Calculated Debye temperature and elastic constant C12 of crystals of three elements

Below you will find 11 crystals of three elements, together with their Debye temperature and elastic constant C12. These numbers were calculated using LAMMPS and EAM.

```
crystal	structure	elastic Debye temperature (K)	C12 (GPa)
AlFeCo2	Heusler	448.4	149.99
Co2NiCu	I4/mmm	413.8	145.98
CoNiCu2	P3m1	384.9	120.51
Zr2FeCu3	R-3m	384.5	107.16
Fe2CoNi	P-6m2	348.4	153.55
Co2NiPt	I4/mmm	309.7	174.40
Ni4PdPt2	R3m	292.2	134.02
Ni2PdPt	I4/mmm	290.6	166.65
Fe2Co2Pt	R3m	286.5	126.78
Ta2CoW	Heusler	245.8	152.57
NiCu2Ag	P4/mmm	227.1	98.89
```

If you compare the elastic constant C12 with the Debye temperature, you will not find any clear pattern here. Two crystals can share nearly the same elastic constant C12 and still differ in Debye temperature: AlFeCo2 has 149.99 GPa and 448.4 K, while Ta2CoW has 152.57 GPa and 245.8 K. The elastic constant C12 ranges from 98.89 GPa for NiCu2Ag up to 174.40 GPa for Co2NiPt.